The following table collects density and mean nearest-neighbour distance for 14 crystals of the Cu3Au type. These are calculated values, obtained with LDA using GPAW 26.7.0.

| crystal | density (g/cm³) | mean nearest-neighbour distance (Å) |
|---|---|---|
| ScGa3 | 6.6 | 2.833 |
| Cu3Pd | 10.4 | 2.556 |
| TiPd3 | 10.8 | 2.710 |
| MgAg3 | 8.9 | 2.846 |
| CrRh3 | 11.7 | 2.626 |
| HgSb3 | 9.3 | 3.288 |
| Sn3Pb | 8.8 | 3.348 |
| Al3Co | 4.5 | 2.637 |
| CaPb3 | 10.0 | 3.389 |
| VZn3 | 8.0 | 2.623 |
| YSn3 | 7.6 | 3.247 |
| AuBi3 | 13.1 | 3.332 |
| AuPt3 | 21.3 | 2.782 |
| Ni3Pt | 13.6 | 2.518 |

No clear connection between the mean nearest-neighbour distance and the density can be seen among the crystals listed. The mean nearest-neighbour distance ranges from 2.518 Å for Ni3Pt to 3.389 Å for CaPb3. The mean nearest-neighbour distance is almost the same for CrRh3 and Al3Co, at 2.626 Å and 2.637 Å. Their densities, 11.7 g/cm³ and 4.5 g/cm³, differ clearly.